The table lists Grüneisen parameter, Young's modulus, minimum direct gap and heat capacity at 300 K for 7 crystals that contain sulfur, calculated with PBEsol in VASP.

| crystal | Grüneisen parameter at 300 K | Young's modulus (GPa) | minimum direct gap (eV) | isobaric heat capacity at 300 K (J/(K·mol of atoms)) |
|---|---|---|---|---|
| RuAsS (P2_1/c) | 1.37 | 277 | 1.309 | 22 |
| Mg5Se4S (Immm) | 1.70 | 113 | 1.781 | 24 |
| Zn4Te3S (P-43m) | 0.89 | 67 | 1.021 | 24 |
| KLaS2 (R-3m) | 1.35 | 60 | 2.760 | 24 |
| ZnCd3S4 (P-43m) | 0.56 | 57 | 1.203 | 23 |
| Mg2TeS (I-42d) | 0.39 | 39 | 2.387 | 23 |
| Cd2TeS (Cm) | 0.38 | 39 | 0.718 | 24 |

- Crystals with a larger Grüneisen parameter mostly have a higher Young's modulus as well.
- The trend fails for Mg5Se4S against RuAsS. Grüneisen parameter: 1.70 and 1.37. Young's modulus: 113 GPa and 277 GPa. So Mg5Se4S has the larger Grüneisen parameter, yet its Young's modulus is lower.
- RuAsS and KLaS2 match in Grüneisen parameter (1.37 against 1.35) but not in Young's modulus (277 GPa against 60 GPa).